## Table of minimum direct gaps for crystals of space group C2/c

For 16 crystals of space group C2/c I computed minimum direct gaps at the HSE06@PBE level in GPAW 26.7.0. The table gives the values. Before these calculations, I had relaxed the crystal structures with PBEsol. The column with the mean atomic mass comes from the formulas, not from the calculations.

```json
[
  {"crystal": "CO2", "minimum direct gap (eV)": 9.6, "mean atomic mass (u)": 14.67},
  {"crystal": "Mg3Al2N4", "minimum direct gap (eV)": 4.0, "mean atomic mass (u)": 20.32},
  {"crystal": "LaB3O6", "minimum direct gap (eV)": 8.0, "mean atomic mass (u)": 26.73},
  {"crystal": "SiGeO4", "minimum direct gap (eV)": 6.1, "mean atomic mass (u)": 27.45},
  {"crystal": "Si2SnO6", "minimum direct gap (eV)": 5.2, "mean atomic mass (u)": 30.10},
  {"crystal": "MgSe2O5", "minimum direct gap (eV)": 4.9, "mean atomic mass (u)": 32.78},
  {"crystal": "Ca2TeO5", "minimum direct gap (eV)": 4.4, "mean atomic mass (u)": 35.97},
  {"crystal": "LiTaGeO5", "minimum direct gap (eV)": 5.8, "mean atomic mass (u)": 42.56},
  {"crystal": "CsLuC2O6", "minimum direct gap (eV)": 6.8, "mean atomic mass (u)": 42.79},
  {"crystal": "Sr2TeO5", "minimum direct gap (eV)": 4.3, "mean atomic mass (u)": 47.85},
  {"crystal": "AlAuO3", "minimum direct gap (eV)": 3.3, "mean atomic mass (u)": 54.39},
  {"crystal": "SrTe2C2N2", "minimum direct gap (eV)": 3.2, "mean atomic mass (u)": 56.41},
  {"crystal": "Ba2TeO5", "minimum direct gap (eV)": 4.1, "mean atomic mass (u)": 60.28},
  {"crystal": "GaAuO3", "minimum direct gap (eV)": 3.3, "mean atomic mass (u)": 62.94},
  {"crystal": "Pb2TeO5", "minimum direct gap (eV)": 3.5, "mean atomic mass (u)": 77.75},
  {"crystal": "CsGaTe2", "minimum direct gap (eV)": 2.2, "mean atomic mass (u)": 114.46}
]
```

The largest value of minimum direct gap in this set, 9.6 eV, is that of CO2. The smallest, 2.2 eV, is that of CsGaTe2. As a rule, the minimum direct gap is smaller where the mean atomic mass is higher, though not in every case. CsLuC2O6 and Mg3Al2N4 are an exception. CsLuC2O6 has the higher mean atomic mass (42.79 u against 20.32 u). Yet its minimum direct gap is larger, at 6.8 eV against 4.0 eV. The 13 crystals that contain oxygen have a mean minimum direct gap of 5.3 eV. The others have a mean of 3.1 eV.